# Worked example: the band gaps of crystals of four elements

Here we look at 17 crystals of four elements. Their band gaps, as listed below, are results of calculations with HSE06@PBE, performed in GPAW. It should be mentioned that the crystal structures were taken from an earlier relaxation with PBE. The mean atomic mass given in the table is not a result of the calculations. It follows directly from the chemical formula.

```
crystal              band gap (eV)  mean atomic mass (u)
Li2TaPO6 (R3)                5.388                    32
TaNbAg2O6 (Cm)               3.359                    59
RbLiTa2O6 (R3m)              4.468                    55
NaAgPdH4 (P4_2/mmc)          1.917                    34
Zn3CdTe2Se2 (Cmm2)           1.442                    90
BeCdSn2P4 (I-4)              1.380                    60
GeSnTeS (R3m)                0.678                    88
SiGeSn2O8 (Cmm2)             2.940                    39
Cs7RbPb2Cl12 (R32)           5.343                    84
ZnCdHgS3 (Cm)                1.556                    79
BeCdHgTe3 (P3m1)             1.067                   117
Zn5Te2SeS2 (C222_1)          1.798                    73
Ba2Hf2N3F3 (P-4m2)           3.565                    73
AlGaWO6 (P-42_1m)            3.231                    42
Mg2HfSiO6 (R3)               6.663                    35
Ba2MgB6O12 (R-3)             6.946                    26
Sr2H2BrCl (P4mm)             5.166                    49
```

When we compare mean atomic mass and band gap, we find that they tend to move in opposite directions: a higher mean atomic mass mostly goes with a smaller band gap. Not every crystal fits this picture. For Cs7RbPb2Cl12 the mean atomic mass is 84 u, which is higher than the 34 u of NaAgPdH4, but for NaAgPdH4 the band gap is 1.917 eV, and that of Cs7RbPb2Cl12, 5.343 eV, is larger.

Of the crystals in the table, Ba2MgB6O12 has the largest band gap, 6.946 eV, and GeSnTeS has the smallest, 0.678 eV. Averaged over the 4 crystals that contain tellurium, the band gap comes to 1.246 eV, compared with 3.994 eV for the others.